# Sommerfeld coefficient and maximum instantaneous d-shell moment of crystals that contain tungsten

Using w2dynamics 1.1.5 on the bands of Quantum ESPRESSO 7.5 with PBEsol+DMFT, we obtained the Sommerfeld coefficient and maximum instantaneous d-shell moment of 15 crystals that contain tungsten, listed in the table below. All crystals entered the calculations in structures previously relaxed with r2SCAN. The DMFT results are for the paramagnetic state at 600 K. The mean atomic mass listed here is derived from the formula rather than calculated.

```
crystal	structure	mean atomic mass (u)	Sommerfeld coefficient γ (mJ/(K²·mol of atoms))	max. instantaneous moment of a d shell (μB)
Ni2W	Cmcm	100	1.077	1.046
CoW	P4/mmm	121	1.571	1.469
TiW	Fd-3m	116	4.320	1.634
ZrNbWC3	P3m1	67	0.867	1.649
Ta2WMoN4	P3m1	87	0.746	1.651
TiIrWMo	F-43m	130	1.786	1.672
TaWMoN3	R3	84	1.273	1.684
WMoSiGe3	Amm2	88	0.302	1.695
Ta2WMoN4	Pmm2	87	1.063	1.706
NbW	Fd-3m	138	1.493	1.712
WMoN2	P-6m2	77	1.410	1.715
Al2W5Mo	P-4m2	134	1.044	1.730
VWB2	Amm2	64	1.272	1.751
TaWMoAs3	R3	114	1.489	1.767
ZrVW2N2	Amm2	90	1.557	1.799
```

The mean atomic mass and the maximum instantaneous d-shell moment show no clear relation in this table. Of all entries, ZrVW2N2 has the largest maximum instantaneous d-shell moment, 1.799 μB, and Ni2W the smallest, 1.046 μB.